Calculations with PBE+TS in VASP provided the density and lattice parameter a of the 6 crystals with the zinc-blende structure in the table. The mean atomic mass is not a calculated result but follows directly from the chemical formula.

| crystal | density (g/cm³) | mean atomic mass (u) | a (Å) |
|---|---|---|---|
| HgTe | 7.8 | 164.09 | 6.552 |
| HgS | 7.4 | 116.33 | 5.934 |
| BeTe | 5.1 | 68.31 | 5.642 |
| InAs | 5.5 | 94.87 | 6.115 |
| BN | 3.5 | 12.41 | 3.602 |
| HgSe | 7.8 | 139.78 | 6.185 |

The largest lattice parameter a in the table is found for HgTe, with 6.552 Å. The smallest lattice parameter a is that of BN, with 3.602 Å. With some exceptions, the crystals with a higher mean atomic mass are also those with a larger lattice parameter a.

Compared with InAs, HgS has a higher mean atomic mass (116.33 u against 94.87 u) and nevertheless a smaller lattice parameter a (5.934 Å against 6.115 Å). For the 3 crystals that contain mercury, the mean lattice parameter a is 6.224 Å. For the remaining crystals it is 5.120 Å. For HgS 5.934 Å, HgSe 6.185 Å, HgTe 6.552 Å, the lattice parameter a grows with each step down the group of the exchanged element.